The table lists 9 crystals that contain silver together with their Fermi velocity and density of states near the Fermi level, as calculated with RPBE in SIESTA 5.4.2. Before these calculations, we relaxed all structures with PBEsol. The mean atomic mass is given by the formula of each crystal and is not an output of the calculations.

| crystal | structure | mean atomic mass (u) | mean Fermi velocity (×10⁵ m/s) | DOS within 0.2 eV of the Fermi level (states/eV per atom) |
|---|---|---|---|---|
| CoCuAg | P3m1 | 77 | 3.864 | 0.8 |
| AgIrWMo | Pmm2 | 145 | 3.969 | 0.7 |
| TiAg | P4/nmm | 78 | 4.120 | 0.4 |
| CoCu2Ag | P-6m2 | 73 | 4.589 | 0.7 |
| GaAgTe2 | R-3m | 108 | 7.016 | 0.5 |
| Cu2AgPt | C2/m | 108 | 7.378 | 0.4 |
| Cu2AgSn | P-6m2 | 88 | 8.983 | 0.3 |
| Ag2Bi | R-3m | 142 | 11.211 | 0.3 |
| InAg2 | R-3m | 110 | 11.862 | 0.3 |

On the whole, the density of states near the Fermi level goes down as the Fermi velocity goes up, although some crystals may not fit the trend. Compare GaAgTe2 with TiAg. The Fermi velocity is higher for GaAgTe2 (7.016 ×10⁵ m/s against 4.120 ×10⁵ m/s), but the density of states near the Fermi level of GaAgTe2 is higher (0.5 states/eV per atom against 0.4 states/eV per atom). The Fermi velocity ranges from 3.864 ×10⁵ m/s for CoCuAg up to 11.862 ×10⁵ m/s for InAg2.